# Computed mean nearest-neighbour distance and surface energy for a set of films that contain tellurium

The table lists the mean nearest-neighbour distance and surface energy of 15 films that contain tellurium, calculated with PET-MAD-S 1.6 in UPET.

| crystal | crystal structure | film | mean nearest-neighbour distance (Å) | surface energy (J/m²) |
|---|---|---|---|---|
| ReTeS(001) | F-43m | 15.2 Å | 2.459 | 0.594 |
| Ru2Sb2TeS(100) | P2_1 | 11.9 Å | 2.474 | 1.051 |
| Cd2HgTe2Se(11-20) | P3m1 | 4.5 Å | 2.674 | 0.214 |
| Cd3TeSeS(010) | Cm | 8.7 Å | 2.570 | 0.330 |
| PtTe(11-20) | R-3m | 5.9 Å | 2.590 | 0.998 |
| InPb4Te5(100) | I4/mmm | 4.5 Å | 3.006 | 0.217 |
| CdSnPbTe3(11-20) | P3m1 | 8.8 Å | 2.917 | 0.169 |
| CdTe(10-10) | wurtzite | 16.2 Å | 2.799 | 0.246 |
| Mg2Cd3Te3Se2(010) | Cm | 4.5 Å | 2.606 | 0.305 |
| Ag2HgSiTe4(100) | I-42m | 9.4 Å | 2.606 | 0.405 |
| Bi2Sb2Te3Se3(010) | Cm | 6.3 Å | 2.731 | 0.298 |
| Cd2HgTeS2(11-20) | P3m1 | 8.6 Å | 2.540 | 0.239 |
| PtSnTe4(110) | Imma | 5.7 Å | 2.654 | 0.277 |
| RuTe2(001) | Pa-3 | 6.4 Å | 2.589 | 0.887 |
| CuTe(110) | rock salt | 3.8 Å | 2.531 | 0.407 |

Of all entries, InPb4Te5(100) has the largest mean nearest-neighbour distance, at 3.006 Å, and ReTeS(001) the smallest, at 2.459 Å. In general, a higher surface energy goes with a smaller mean nearest-neighbour distance in this table, although the relation does not hold for every pair. Against this tendency, the mean nearest-neighbour distance of Ag2HgSiTe4(100) (2.606 Å) is larger than that of Cd2HgTeS2(11-20) (2.540 Å), even though the surface energy of Ag2HgSiTe4(100) (0.405 J/m²) is higher than that of Cd2HgTeS2(11-20) (0.239 J/m²).